Longitudinal speed of sound, transverse speed of sound and volume per atom across crystals that contain lithium

Below you'll find 12 crystals that contain lithium with their longitudinal speed of sound, transverse speed of sound and volume per atom. These are calculated values. The method was PBEsol, run in Quantum ESPRESSO.

```
crystal            structure  longitudinal speed of sound (km/s)  transverse speed of sound (km/s)  volume per atom (Å³)
LiCdAs          half-Heusler                                 4.2                               2.5                20.264
Li4I3Cl                Pm-3m                                 3.4                               2.0                23.759
LiPbH3      cubic perovskite                                 3.4                               1.9                10.447
Li4IBr3                Pm-3m                                 3.6                               2.1                21.446
LiCl               rock salt                                 5.5                               3.3                16.229
CsLi3Br4               Pm-3m                                 3.1                               1.7                30.895
NaLi2Co3O6              C2/m                                 7.4                               4.2                 8.452
LiTaO2              P6_3/mmc                                 5.8                               3.4                 9.401
NaLi2LaSb2             P-3m1                                 4.2                               2.6                23.779
NaLi3S2                Pn-3m                                 6.2                               3.4                17.493
LiIO3                   P6_3                                 4.0                               2.4                12.726
KLi3F4                 Pm-3m                                 6.2                               3.6                12.230
```

The transverse speed of sound ranges from 1.7 km/s for CsLi3Br4 to 4.2 km/s for NaLi2Co3O6. Crystals with a higher longitudinal speed of sound mostly have a higher transverse speed of sound as well. It is a tendency, not a strict rule. For the 3 crystals that contain sodium, I get a mean transverse speed of sound of 3.4 km/s. The remaining ones give 2.5 km/s.